## Calculated values of band gap, surface energy and mean nearest-neighbour distance for films with (110) faces

Calculations with PBE+D3 in CP2K were carried out for 6 films with (110) faces. The resulting band gap, surface energy and mean nearest-neighbour distance are summarized in the table.

```
crystal        crystal structure    film  band gap (eV)  surface energy (J/m²)  mean nearest-neighbour distance (Å)
CdO(110)               rock salt  10.0 Å           0.00                   1.47                                2.309
LuSe(110)              rock salt   8.0 Å           0.00                   1.09                                2.790
GaCuSe2(110)               I-42d   8.1 Å           0.99                   0.59                                2.389
BaTe(110)              rock salt  12.5 Å           1.13                   0.67                                3.433
Cd2As2O7(110)               C2/m   5.6 Å           1.90                   0.69                                1.816
ZnCl2(110)                 I-42d   7.8 Å           3.61                   0.34                                2.227
```

Across the table, a higher surface energy mostly coincides with a smaller band gap. Counter to the trend, Cd2As2O7(110) shows a band gap of 1.90 eV, which is larger than the 0.99 eV found for GaCuSe2(110), even though Cd2As2O7(110) has the higher surface energy (0.69 J/m² against 0.59 J/m²).